We have now calculated the densities of states near the Fermi level for 8 crystals of space group P-6m2, using PBEsol in FLEUR, and the results are collected in the table. All geometries come from an earlier relaxation with r2SCAN. The mean atomic mass is given by the formula of each crystal and is not an output of the calculations.

\begin{tabular}{lrr}
\hline
crystal & mean atomic mass (u) & DOS within 0.2 eV of the Fermi level (states/eV per atom) \\
\hline
VPt4Ge & 150.65 & 0.95 \\
La2Cu2SnPb & 121.80 & 0.36 \\
Ba2CuAuAs2 & 114.17 & 0.12 \\
TaW2N3 & 98.44 & 0.45 \\
Ga5Hg & 91.53 & 0.39 \\
TaNbCN & 74.97 & 0.51 \\
ZrNbN2 & 53.04 & 0.38 \\
CdSiN2 & 42.13 & 0.44 \\
\hline
\end{tabular}

Of the crystals in the table, VPt4Ge has the highest density of states near the Fermi level, at 0.95 states/eV per atom, and Ba2CuAuAs2 the lowest, at 0.12 states/eV per atom. We see no clear relation between the mean atomic mass and the density of states near the Fermi level in this table.